## Crystals of 5 elements: minimum direct gap, density and mean nearest-neighbour distance

The following table collects the calculated minimum direct gap, density and mean nearest-neighbour distance of 13 crystals of 5 elements. The calculations were carried out in GPAW at the PBEsol level. The mean atomic mass given in the table is not a result of the calculations but follows directly from the chemical formula.

\begin{tabular}{lrrrr}
\hline
crystal & minimum direct gap (eV) & mean atomic mass (u) & density (g/cm³) & mean nearest-neighbour distance (Å) \\
\hline
CsRbAgBiCl6 (F-43m) & 2.6 & 74.79 & 4.117 & 2.86 \\
AlInCdTe2S2 (C2) & 1.1 & 81.93 & 4.795 & 2.44 \\
ZnBeCd4Te4Se2 (P3m1) & 0.3 & 99.36 & 5.698 & 2.59 \\
ZrHfTiGeO8 (I-4) & 3.5 & 43.18 & 6.855 & 1.87 \\
NaScHfTiO6 (F-43m) & 1.1 & 39.03 & 5.337 & 2.09 \\
KBaNbSnO6 (F-43m) & 3.3 & 48.40 & 6.032 & 2.17 \\
SrZrTiPbO6 (F-43m) & 2.5 & 52.99 & 6.787 & 2.14 \\
NaLaHfTiO6 (F-43m) & 2.4 & 48.43 & 6.410 & 2.12 \\
BaSr2TiMoO8 (R3m) & 2.9 & 44.95 & 4.833 & 1.94 \\
BaCSNCl (P2\_1/m) & 4.0 & 46.17 & 3.385 & 1.99 \\
BaAlBO3F2 (P-62c) & 6.4 & 32.64 & 4.538 & 1.73 \\
KLaTiSnO6 (F-43m) & 3.0 & 44.06 & 5.861 & 2.12 \\
ZrHf2Si2GeN8 (C2) & 1.8 & 49.22 & 6.841 & 1.81 \\
\hline
\end{tabular}

Of all crystals listed, CsRbAgBiCl6 has the largest mean nearest-neighbour distance (2.86 Å) and BaAlBO3F2 the smallest (1.73 Å). Crystals with a larger mean nearest-neighbour distance tend to have a higher mean atomic mass as well. An exception is KLaTiSnO6 compared with ZrHf2Si2GeN8. Although KLaTiSnO6 has the larger mean nearest-neighbour distance, 2.12 Å against 1.81 Å, its mean atomic mass of 44.06 u is lower than the 49.22 u of ZrHf2Si2GeN8.